**A survey of minimum direct gaps in crystals of space group I-42m**

Here we compare 7 crystals of space group I-42m in terms of their minimum direct gaps. The values were computed with HSE06, using VASP 6.6.1. These calculations start from structures previously relaxed with PBEsol. The mean atomic mass is not a result of the calculations. It follows directly from the chemical formula.

| crystal | mean atomic mass (u) | minimum direct gap (eV) |
|---|---|---|
| Zr3HfO8 | 48.3 | 5.8 |
| ZrHf2SnO8 | 57.9 | 5.5 |
| Hf3SnO8 | 65.2 | 5.5 |
| ZrHf2TiO8 | 52.0 | 5.2 |
| NaTi2BiO6 | 42.4 | 3.6 |
| KScTi2O6 | 27.6 | 3.5 |
| B4AsP3 | 26.4 | 2.1 |

The minimum direct gap is largest for Zr3HfO8 (5.8 eV) and smallest for B4AsP3 (2.1 eV). There is a general tendency for the mean atomic mass to be higher where the minimum direct gap is larger. The tendency breaks down for Zr3HfO8 and ZrHf2SnO8: Zr3HfO8 has the larger minimum direct gap of the two (5.8 eV against 5.5 eV), yet its mean atomic mass (48.3 u) is lower than that of ZrHf2SnO8 (57.9 u). A useful split is between the 4 crystals that contain hafnium and the others. The mean minimum direct gap is 5.5 eV for the former and 3.1 eV for the latter.

A word of caution is in order. Such calculations do not establish that all of these crystals can be made, and some exist only on paper.